The following table presents calculated values of the lattice parameter a, formation energy and density for 9 crystals with the half-Heusler structure that contain silicon. The calculations were performed in VASP with r2SCAN+rVV10. Unlike the other columns, the mean atomic mass is not calculated but is determined by the formula alone.

| crystal | a (Å) | mean atomic mass (u) | formation energy (eV/atom) | density (g/cm³) |
|---|---|---|---|---|
| TiCoSi | 5.53 | 44.96 | -0.55 | 5.301 |
| VCoSi | 5.37 | 45.99 | -0.55 | 5.912 |
| VRuSi | 5.68 | 60.03 | -0.29 | 6.537 |
| NbCoSi | 5.59 | 59.97 | -0.64 | 6.853 |
| NbRuSi | 5.88 | 74.02 | -0.37 | 7.261 |
| RuMoSi | 5.77 | 75.03 | -0.27 | 7.763 |
| TaCoSi | 5.58 | 89.32 | -0.62 | 10.221 |
| RuWSi | 5.79 | 104.33 | -0.18 | 10.712 |
| CoWSi | 5.51 | 90.29 | -0.01 | 10.747 |

The density ranges from 5.301 g/cm³ for TiCoSi to 10.747 g/cm³ for CoWSi. In most cases, a higher mean atomic mass is accompanied by a higher density. VRuSi departs from this tendency: its mean atomic mass is higher than that of NbCoSi (60.03 u against 59.97 u), yet its density is lower (6.537 g/cm³ against 6.853 g/cm³). The lower density of VRuSi compared with NbCoSi follows entirely from the space its atoms occupy. The volume per atom of VRuSi is 15.25 Å³, whereas that of NbCoSi is 14.53 Å³, and this difference outweighs the heavier atoms of VRuSi, since density equals mean atomic mass divided by volume per atom. As one element is replaced by its heavier group neighbours (VCoSi 5.912 g/cm³, NbCoSi 6.853 g/cm³, TaCoSi 10.221 g/cm³), the density grows steadily.